**Computed layer spacing and mean nearest-neighbour distance for sheets that contain tungsten**

This table collects calculated layer spacing and mean nearest-neighbour distance for 14 sheets that contain tungsten, obtained with r2SCAN+D3(BJ) in VASP.

```
crystal	form	layer spacing (Å)	mean nearest-neighbour distance (Å)
WS3	3 layers	5.7334	2.1905
Cu2WS4	4 layers	5.0633	2.2510
VWS4	2 layers	6.0043	2.3588
ReW2S6	2 layers	6.1406	2.3913
W2Mo2Se3S5	2 layers	6.3679	2.4300
W3Se2S4	2 layers	6.3559	2.4321
W3TeSe2S3	2 layers	6.5796	2.4737
W4Se7S	2 layers	6.5359	2.4876
WMo3Se7S	2 layers	6.4997	2.4944
W2TeSe2S	2 layers	6.7259	2.5013
WTeS	turned 180°, S over W	6.6604	2.5227
NbWTe2S2	2 layers	6.4469	2.5248
WAsBr	3 layers	6.8048	2.5718
W2Te3S	2 layers	7.0434	2.6095
```

W2Te3S has the largest layer spacing in the set, 7.0434 Å, while Cu2WS4 has the smallest layer spacing, 5.0633 Å. Crystals with a larger mean nearest-neighbour distance tend to have a larger layer spacing. An exception appears when NbWTe2S2 is compared with W3TeSe2S3. With a mean nearest-neighbour distance of 2.5248 Å against 2.4737 Å, NbWTe2S2 has the larger mean nearest-neighbour distance, while its layer spacing (6.4469 Å) is smaller than that of W3TeSe2S3 (6.5796 Å). The 5 crystals that contain tellurium have a mean layer spacing of 6.6912 Å. The others have a mean layer spacing of 6.1673 Å.